Maximum gap near the Fermi level and defect formation energy for a set of point defects in crystals that contain tellurium

This section collects maximum gap near the Fermi level and defect formation energy for 10 point defects in crystals that contain tellurium. The values are results of r2SCAN+rVV10 calculations carried out with VASP.

| crystal | crystal structure | defect | max. gap near the Fermi level (eV) | defect formation energy (eV) |
|---|---|---|---|---|
| W4Te7Se | Cm | Se-on-Te antisite (site 3 of 7), cell of 24 atoms | 0.85 | -0.628 |
| ScGe2SbTe5 | P3m1 | Te vacancy (next to 3 Sc), cell of 35 atoms | 0.64 | 3.492 |
| GeBi2Te4 | R3m | Ge-on-Bi antisite (site 2 of 2), cell of 28 atoms | 0.57 | 0.511 |
| GeSnTeSe | Pm | Se vacancy (next to 3 Ge), cell of 31 atoms | 0.48 | 2.318 |
| Ge4TeSe2S | Pm | Se vacancy (site 2 of 2), cell of 31 atoms | 0.44 | 2.572 |
| WMo3Te7Se | P3m1 | Te vacancy (site 7 of 7), cell of 35 atoms | 0.42 | 2.770 |
| MgSnTeS | R3m | Te vacancy, cell of 27 atoms | 0.37 | 1.708 |
| W2Te2SeS | P3m1 | Te vacancy (site 2 of 2), cell of 23 atoms | 0.29 | 1.971 |
| Mo2Te3Se | P3m1 | Te vacancy (site 1 of 3), cell of 23 atoms | 0.24 | 2.749 |
| Mo2TeS3 | P3m1 | Te vacancy, cell of 23 atoms | 0.23 | 1.561 |

Of all entries, the Se-on-Te antisite in W4Te7Se shows the lowest defect formation energy, -0.628 eV, and the Te vacancy in ScGe2SbTe5 the highest, 3.492 eV. For these crystals, knowing the defect formation energy says little about the maximum gap near the Fermi level.

Each defect is taken as neutral, and its energy is computed for atoms exchanged with the pure elements.